# On the elastic constant C11, shear modulus, elastic constant C12 and elastic constant C44 of crystals that contain oxygen

Calculations with HSE06 in the unnamed code yield the elastic constant C11, shear modulus, elastic constant C12 and elastic constant C44 of 10 crystals that contain oxygen, which the table collects.

| crystal | structure | C11 (GPa) | shear modulus (GPa) | C12 (GPa) | C44 (GPa) |
|---|---|---|---|---|---|
| BaSiO3 | cubic perovskite | 299.22 | 141.0 | 165.3 | 230.90 |
| CaGeO3 | cubic perovskite | 360.66 | 134.8 | 128.9 | 149.13 |
| KTaO3 | cubic perovskite | 466.23 | 136.9 | 85.1 | 109.51 |
| NaTaO3 | cubic perovskite | 490.34 | 124.1 | 80.7 | 87.67 |
| LiTaO3 | cubic perovskite | 496.41 | 115.6 | 80.6 | 76.30 |
| TaAgO3 | cubic perovskite | 464.10 | 105.4 | 107.8 | 73.07 |
| SrTiO3 | R3m | 309.32 | 67.5 | 97.3 | 45.11 |
| Cd2BiSbO6 | R3 | 222.46 | 41.3 | 129.1 | 32.74 |
| CdBiO3 | R3 | 206.55 | 37.5 | 121.3 | 30.46 |
| SnO2 | fluorite | 576.94 | 66.3 | 69.9 | 14.11 |

The shear modulus ranges from 37.5 GPa for CdBiO3 to 141.0 GPa for BaSiO3. A higher elastic constant C44 is, for the most part, accompanied by a higher shear modulus. Compare CaGeO3 and KTaO3: the first has the higher elastic constant C44, 149.13 GPa against 109.51 GPa, but its shear modulus is lower, 134.8 GPa against 136.9 GPa. The series LiTaO3 115.6 GPa, NaTaO3 124.1 GPa, KTaO3 136.9 GPa replaces one element by the next one down its group, and each replacement raises the shear modulus.